Crystals of space group P3m1 compared by shear modulus, elastic constant C11 and density

For 9 crystals of space group P3m1 the table gives shear modulus, elastic constant C11 and density. The numbers were calculated with MACE-MPA-0, run in MACE 0.3.16. The mean atomic mass is not a calculated result. It follows directly from the formula.

```
crystal     mean atomic mass (u)  shear modulus (GPa)  C11 (GPa)  density (g/cm³)
Al6AsP5                       33                42.71      162.2            2.571
LuScAl2O6                     37                46.51      299.8            5.093
Al2GaSbP2                     51                34.38      122.5            3.634
Ge7Sn2C3                      65                15.80       77.8            5.613
HfTaNb4N6                     68               165.15      625.5           10.211
Zn5HgTeS5                     68                19.39       84.5            5.067
Cu4Te2SeS                     78                11.88       66.8            5.735
Co3Ru2Mo                      79                95.69      385.6           10.227
AlGa2Sb2As                    81                26.63       95.2            4.889
```

Looking at elastic constant C11, the range runs from 66.8 GPa for Cu4Te2SeS up to 625.5 GPa for HfTaNb4N6. Every crystal holds the same rank in elastic constant C11 as in shear modulus.